We ran MS2 calculations in VASP on 9 crystals that contain potassium, and what you see in the table are the resulting volume per atom and minimum direct gap. The mean atomic mass is set by the formula alone, and the calculations don't enter into it.

```
crystal           structure  volume per atom (Å³)  minimum direct gap (eV)  mean atomic mass (u)
K2SrSb2O7            I4/mmm                14.323                     1.33                  43.4
KNbO3      cubic perovskite                13.115                     2.25                  36.0
K2InBO4               F-43m                15.974                     2.36                  33.5
K2ScBO4               F-43m                15.277                     3.29                  24.7
K2GaBO4               F-43m                13.396                     3.98                  27.8
K3NaTe2O6               P-3                18.471                     4.02                  41.0
KI                CsCl type                39.487                     4.42                  83.0
K3NaSe2O6               P-3                17.326                     4.97                  32.9
KF                rock salt                19.078                     6.55                  29.0
```

For minimum direct gap, the two ends are KF at 6.55 eV and K2SrSb2O7 at 1.33 eV. A crystal with a larger volume per atom here usually also has a larger minimum direct gap, though it isn't a strict rule. If you compare K2InBO4 with K2GaBO4, it goes against the trend. K2InBO4 has the larger volume per atom (15.974 Å³ against 13.396 Å³), and still its minimum direct gap (2.36 eV) is smaller than that of K2GaBO4 (3.98 eV).